### The densities of states near the Fermi level of crystals that contain gold

We calculate the densities of states near the Fermi level of 13 crystals that contain gold with HSE06 in the unnamed code, and the following table reports the results. We take the crystal structures from relaxations carried out beforehand with r2SCAN. The mean atomic mass does not come from the calculations. It follows directly from the formula.

```
crystal   structure  DOS within 0.2 eV of the Fermi level (states/eV per atom)  mean atomic mass (u)
AuSn         P2_1/m                                                      0.340                   158
TiAu4          I4/m                                                      0.394                   167
HfAu2        I4/mmm                                                      0.358                   191
Nb3Au          Cmmm                                                      0.610                   119
In4CuAu      P4/mmm                                                      0.325                   120
InAgAu2       I-4m2                                                      0.251                   154
In4NiAu      P4/mmm                                                      0.290                   119
CuAu7         Fm-3m                                                      0.264                   180
CuAu3          Pmm2                                                      0.238                   164
Sc3AuRu2     P4/mmm                                                      0.376                    89
InCu2Au      P4/mmm                                                      0.231                   110
AuSn      CsCl type                                                      0.369                   158
NiAuSn2       P-3m1                                                      0.356                   123
```

Across the table, the density of states near the Fermi level and the mean atomic mass vary without a recognizable pattern. Averaged over the 4 crystals that contain copper, the density of states near the Fermi level is 0.265 states/eV per atom. For the rest of the table it is 0.372 states/eV per atom. The density of states near the Fermi level spans a range from 0.231 states/eV per atom for InCu2Au to 0.610 states/eV per atom for Nb3Au. Consider Sc3AuRu2 and AuSn (CsCl type). Their density of states near the Fermi level nearly coincides at 0.376 states/eV per atom and 0.369 states/eV per atom, while the mean atomic mass takes the distinct values 89 u and 158 u.